The values of band gaps in this table are calculated, not measured. They come from LDA (VWN) runs in FLEUR for 7 crystals that contain boron. The geometries used here come from an earlier relaxation with PBE+D3(BJ). The column of mean atomic mass comes from the formula, not from the calculations.

| crystal | band gap (eV) | mean atomic mass (u) |
|---|---|---|
| GaBP2 (R3m) | 0.3 | 36 |
| AlBAsN (P-6m2) | 0.6 | 32 |
| GaBSbN (P-6m2) | 0.0 | 54 |
| B2PN (P-6m2) | 0.4 | 17 |
| AlBN2 (P-6m2) | 2.3 | 16 |
| InBPN (P-6m2) | 0.0 | 43 |
| AlBN2 (P-3m1) | 2.1 | 16 |

The 3 crystals that contain aluminium have a mean band gap of 1.7 eV. The others have a mean of 0.2 eV. The band gap tends to fall as the mean atomic mass rises. Some crystals do not follow this. AlBAsN has a higher mean atomic mass than B2PN, at 32 u against 17 u. Yet its band gap is larger, at 0.6 eV against 0.4 eV.